# Maximum zone-centre phonon frequency without LO shift, minimum optical phonon frequency and volume per atom of crystals that contain chlorine

Here are 8 crystals that contain chlorine with their maximum zone-centre phonon frequency without LO shift, minimum optical phonon frequency and volume per atom, all calculated with SevenNet-0 in SevenNet 0.13.0.

| crystal | structure | max. phonon at Γ, no LO shift (cm⁻¹) | min. optical phonon at Γ (cm⁻¹) | volume per atom (Å³) |
|---|---|---|---|---|
| Fe4AsC2Cl | P-6m2 | 512 | -155.54 | 11.63 |
| Li3ClO | Pm-3m | 529 | 86.46 | 11.89 |
| LiAuCl2 | R-3m | 264 | -67.46 | 19.57 |
| Cu2BrCl | Pmc2_1 | 239 | 37.28 | 21.39 |
| Sr2Cl2O | Cmmm | 396 | -55.10 | 24.50 |
| K2CuPbCl6 | Fm-3m | 242 | -54.97 | 29.16 |
| NaInPCl | P-6m2 | 352 | -60.25 | 32.09 |
| Cs4HCl2F | Cmmm | 684 | -128.71 | 35.61 |

Fe4AsC2Cl has the smallest volume per atom, 11.63 Å³, and Cs4HCl2F the largest, 35.61 Å³. Between the minimum optical phonon frequency and the volume per atom, this table shows no clear relation.

I list imaginary phonon frequencies as negative numbers here. Any negative entry therefore means that the structure is not stable in this form.